Computed volume per atom and bulk modulus across crystals that contain copper

For 12 crystals that contain copper, the volume per atom and bulk modulus were calculated with HSE06 using the unnamed plane-wave code. The results are given below.

```json
[
  {"crystal": "CuAu2Sn3", "structure": "R-3c", "volume per atom (Å³)": 21.72, "bulk modulus (GPa)": 82.28},
  {"crystal": "Ga2CuAgSe4", "structure": "I-4", "volume per atom (Å³)": 23.62, "bulk modulus (GPa)": 59.73},
  {"crystal": "Cu7Ge", "structure": "Fm-3m", "volume per atom (Å³)": 12.31, "bulk modulus (GPa)": 127.95},
  {"crystal": "ZnGaCuS3", "structure": "Cm", "volume per atom (Å³)": 19.33, "bulk modulus (GPa)": 76.04},
  {"crystal": "ScIn2Cu3O6", "structure": "C2/m", "volume per atom (Å³)": 13.44, "bulk modulus (GPa)": 140.02},
  {"crystal": "Sc2InCu3O6", "structure": "C2/m", "volume per atom (Å³)": 13.12, "bulk modulus (GPa)": 142.68},
  {"crystal": "CoCu3", "structure": "Cu3Au type", "volume per atom (Å³)": 12.21, "bulk modulus (GPa)": 127.87},
  {"crystal": "InCu7", "structure": "Fm-3m", "volume per atom (Å³)": 13.21, "bulk modulus (GPa)": 116.21},
  {"crystal": "Cd8Cu3Pt", "structure": "Pm-3m", "volume per atom (Å³)": 21.08, "bulk modulus (GPa)": 61.91},
  {"crystal": "SrCuAuGe2", "structure": "I-4m2", "volume per atom (Å³)": 20.13, "bulk modulus (GPa)": 77.11},
  {"crystal": "La2CdCu", "structure": "P4/mmm", "volume per atom (Å³)": 27.64, "bulk modulus (GPa)": 46.42},
  {"crystal": "InCuO2", "structure": "R-3m", "volume per atom (Å³)": 13.71, "bulk modulus (GPa)": 138.57}
]
```

In most cases, a higher bulk modulus goes with a smaller volume per atom. The tendency does not hold for ScIn2Cu3O6 and CoCu3. Although ScIn2Cu3O6 has the higher bulk modulus, 140.02 GPa compared with 127.87 GPa, its volume per atom of 13.44 Å³ is larger than the 12.21 Å³ of CoCu3. Averaged over the 4 crystals that contain indium, the volume per atom is 13.37 Å³, against 19.75 Å³ for the rest. At 27.64 Å³, the volume per atom of La2CdCu is the largest in the set. That of CoCu3, 12.21 Å³, is the smallest.